Using the unnamed code with r2SCAN+D3(BJ), the formation energy and effective hole mass were calculated for 10 crystals of three elements, and the results are collected below.

| crystal | structure | formation energy (eV/atom) | hole mass (mₑ) |
|---|---|---|---|
| MgH6C2 | P2_1/c | -0.16 | 2.16 |
| H16C11S2 | P-1 | -0.12 | 2.02 |
| Y2ReO5 | P4/n | -3.13 | 1.77 |
| Sn4SeS7 | P3m1 | -0.58 | 1.48 |
| W2TeS3 | Pmn2_1 | -0.74 | 0.82 |
| LiPO2 | P3m1 | -1.53 | 0.54 |
| Ga6AsN5 | P31m | -0.50 | 0.40 |
| AlGaTe2 | P3m1 | -0.43 | 0.39 |
| AlGa3Te10 | P1 | -0.31 | 0.31 |
| BeSnP2 | I-42d | -0.29 | 0.24 |

No clear relation between formation energy and effective hole mass is evident in this table. Among the crystals listed, H16C11S2 has the highest formation energy (-0.12 eV/atom) and Y2ReO5 the lowest (-3.13 eV/atom).